### Calculated minimum direct gap and volume per atom for crystals that contain lanthanum

This table covers 14 crystals that contain lanthanum. It shows minimum direct gap and volume per atom. These were computed with r2SCAN, using VASP.

| crystal | structure | minimum direct gap (eV) | volume per atom (Å³) |
|---|---|---|---|
| Rb2LaAgCl6 | Fm-3m | 4.05 | 32.386 |
| La2O3 | Pbcn | 4.46 | 17.191 |
| LaBrCl2 | Pm | 4.10 | 28.338 |
| LaLuSc2O6 | P4/mmm | 3.18 | 12.957 |
| LaLuAl2O6 | Pm | 2.82 | 12.092 |
| NaLaHf2O6 | P4/mmm | 4.37 | 13.519 |
| NaLaO2 | R-3m | 4.91 | 15.959 |
| NaLaHf2O6 | Imm2 | 4.73 | 13.134 |
| LaYAl2O6 | R32 | 5.11 | 10.527 |
| La2Al3BiO9 | P-3m1 | 3.47 | 10.761 |
| LaCuTeO | P4/nmm | 1.51 | 20.438 |
| LaY2AlO6 | Pmn2_1 | 4.45 | 13.918 |
| La2YAl3O9 | P4/mmm | 4.09 | 10.551 |
| KLaHf2O6 | Fm-3m | 3.32 | 13.745 |

Sorting by volume per atom gives no clear order in minimum direct gap. The two look unrelated in this set. The largest minimum direct gap in the table belongs to LaYAl2O6. The smallest belongs to LaCuTeO.